Below are the surface energy and mean nearest-neighbour distance of 17 films with (110) faces that contain oxygen, obtained from MACE-MPA-0 calculations in MACE.

```
crystal         crystal structure    film  surface energy (J/m²)  mean nearest-neighbour distance (Å)
Na2HgO2(110)               I4/mmm   7.4 Å                  0.237                                2.152
BaSrO2(110)                P4/mmm   8.0 Å                  0.359                                2.601
CaSO4(110)                  F-43m   9.0 Å                  0.424                                1.599
Cu4SO(110)                  P-43m   9.6 Å                  0.429                                1.967
Mg2ZnCdO4(110)               P4mm  11.1 Å                  0.504                                2.099
Zn3SO2(110)                Cmc2_1   5.1 Å                  0.521                                1.991
LaNO4(110)               I4_1/amd   7.5 Å                  0.555                                1.568
GdO(110)              zinc blende   5.7 Å                  0.567                                2.247
NbGaO4(110)                  C2/m   3.6 Å                  0.627                                1.901
MgZnO2(110)                P4/mmm   4.2 Å                  0.699                                2.132
ThGeO4(110)              I4_1/amd  12.8 Å                  0.978                                1.876
SiGeO4(110)                C222_1  10.2 Å                  1.064                                1.668
Ba2YNbO6(110)               Fm-3m   5.9 Å                  1.167                                2.137
ZnO(110)                rock salt   4.5 Å                  1.564                                2.138
IrO2(110)                    Pa-3   8.6 Å                  1.826                                1.971
MgO(110)                rock salt   9.0 Å                  2.007                                2.054
Mg4ZnO5(110)                 C2/m   8.5 Å                  2.110                                1.994
```

Knowing the mean nearest-neighbour distance of a crystal in this set says little about its surface energy. The surface energy ranges from 0.237 J/m² for Na2HgO2(110) to 2.110 J/m² for Mg4ZnO5(110).